The following table contains the formation energy and elastic constant C44 of 11 crystals of space group P4/mmm. These values were obtained by calculation with MACE-MPA-0+D3(BJ), run in MACE 0.3.16.

| crystal | formation energy (eV/atom) | C44 (GPa) |
|---|---|---|
| CaZrAl2O6 | -3.148 | 140 |
| BaZrAl2O6 | -3.072 | 131 |
| NaLaTi2O6 | -3.264 | 86 |
| CsBaBr2Cl | -2.321 | 2 |
| Sr2ZrPbO6 | -2.646 | 58 |
| BaCaSn2O6 | -2.408 | 71 |
| BaTiSO2 | -2.597 | 54 |
| Ca2TiSnO6 | -2.824 | 85 |
| BaSrTeO | -1.832 | 18 |
| NaLaHf2O6 | -3.487 | 59 |
| SrZrAl2O6 | -3.158 | 142 |

On the whole, where the elastic constant C44 was higher, the formation energy was lower. This tendency did not hold for BaZrAl2O6 and NaLaHf2O6. Although BaZrAl2O6 had the higher elastic constant C44 (131 GPa against 59 GPa), its formation energy of -3.072 eV/atom was higher than the -3.487 eV/atom of NaLaHf2O6. The series CaZrAl2O6 -3.148 eV/atom, SrZrAl2O6 -3.158 eV/atom, BaZrAl2O6 -3.072 eV/atom differed only in one element, taken from successive rows of the same group, yet the formation energy went up at some steps and down at others. Whether every one of these crystals could be synthesised was not addressed by the calculations. Some were known only as hypothetical structures.